For 7 crystals that contain bromine, the table gives the density, shear modulus, Debye temperature and elastic constant C44 as calculated with PBEsol. The calculations were run in CP2K.

| crystal | structure | density (g/cm³) | shear modulus (GPa) | elastic Debye temperature (K) | C44 (GPa) |
|---|---|---|---|---|---|
| CsKIBr | P4mm | 3.311 | 5 | 110 | 2.48 |
| KHBr2 | I4/mcm | 3.018 | 8 | 173 | 5.38 |
| CsSrBr3 | cubic perovskite | 3.680 | 9 | 150 | 4.82 |
| CuBr | zinc blende | 5.433 | 12 | 178 | 16.77 |
| Sr3AsBr3 | Pm-3m | 4.005 | 20 | 226 | 13.06 |
| Ca3AsBr3 | Pm-3m | 3.561 | 24 | 280 | 17.41 |
| In2Ni3PBr | R3m | 7.407 | 38 | 297 | 40.08 |

The density ranges from 3.018 g/cm³ for KHBr2 to 7.407 g/cm³ for In2Ni3PBr. As a general tendency, the shear modulus and the density rise together: crystals whose shear modulus is higher usually have a higher density. One exception is Ca3AsBr3 compared with CuBr: its shear modulus is higher, 24 GPa against 12 GPa, but its density of 3.561 g/cm³ is lower than the 5.433 g/cm³ of CuBr.